### The Fermi velocity and density of states near the Fermi level of elemental crystals

The table lists the Fermi velocity and density of states near the Fermi level of 8 elemental crystals. The values were calculated with PW91 in Elk. All structures were first relaxed with PBEsol. The values were then calculated on these structures.

```json
[
  {"crystal": "Ti (bcc)", "mean Fermi velocity (×10⁵ m/s)": 3.14, "DOS within 0.2 eV of the Fermi level (states/eV per atom)": 2.16},
  {"crystal": "Ti (P6/mmm)", "mean Fermi velocity (×10⁵ m/s)": 2.33, "DOS within 0.2 eV of the Fermi level (states/eV per atom)": 0.96},
  {"crystal": "Co (hcp)", "mean Fermi velocity (×10⁵ m/s)": 3.80, "DOS within 0.2 eV of the Fermi level (states/eV per atom)": 0.83},
  {"crystal": "Mo (bcc)", "mean Fermi velocity (×10⁵ m/s)": 8.08, "DOS within 0.2 eV of the Fermi level (states/eV per atom)": 0.62},
  {"crystal": "Pd (hcp)", "mean Fermi velocity (×10⁵ m/s)": 2.54, "DOS within 0.2 eV of the Fermi level (states/eV per atom)": 2.28},
  {"crystal": "Al (P6_3/mmc)", "mean Fermi velocity (×10⁵ m/s)": 13.01, "DOS within 0.2 eV of the Fermi level (states/eV per atom)": 0.41},
  {"crystal": "Ta (bcc)", "mean Fermi velocity (×10⁵ m/s)": 6.12, "DOS within 0.2 eV of the Fermi level (states/eV per atom)": 1.31},
  {"crystal": "Fe (hcp)", "mean Fermi velocity (×10⁵ m/s)": 3.79, "DOS within 0.2 eV of the Fermi level (states/eV per atom)": 1.19}
]
```

The Fermi velocity and the density of states near the Fermi level tend to move in opposite directions. A higher Fermi velocity usually goes with a lower density of states near the Fermi level. The tendency does not hold for Ti (bcc) and Ti (P6/mmm). The Fermi velocity of Ti (bcc) is higher: 3.14 ×10⁵ m/s against 2.33 ×10⁵ m/s. But its density of states near the Fermi level is higher: 2.16 states/eV per atom against 0.96 states/eV per atom. Of the crystals in the table, Al has the highest Fermi velocity, at 13.01 ×10⁵ m/s. Ti (P6/mmm) has the lowest, at 2.33 ×10⁵ m/s.